We run LAK calculations in VASP on 8 crystals that contain tin and collect their effective hole mass and minimum direct gap in the table below. Before these calculations, we relax the crystal structures with a different method, PBEsol. The mean atomic mass in the table doesn't come from the calculations. We get it straight from the formula.

```
crystal       structure  hole mass (mₑ)  mean atomic mass (u)  minimum direct gap (eV)
Si3SnO8            Immm             1.4                 27.58                    4.715
Sr2ZrSnO6          P4/m             1.2                 48.12                    4.959
CdSnO3              R3c             2.3                 55.82                    1.745
Hf3SnO8            Immm             1.8                 65.18                    3.634
TiSnPb2O6          P4mm             0.7                 67.70                    2.598
ZrSnPb2O6            Cm             0.7                 72.03                    3.252
ZrNiSn     half-Heusler             0.6                 89.54                    1.278
SnPb2TeS2          Imm2             0.1                120.80                    0.423
```

- When the mean atomic mass goes up, the effective hole mass mostly goes down.
- One exception shows up with CdSnO3 and Si3SnO8: CdSnO3 has the higher mean atomic mass (55.82 u against 27.58 u), and still its effective hole mass is larger, 2.3 mₑ against 1.4 mₑ.
- Group the 3 crystals that contain lead together, and their mean effective hole mass comes to 0.5 mₑ. The rest come to 1.5 mₑ.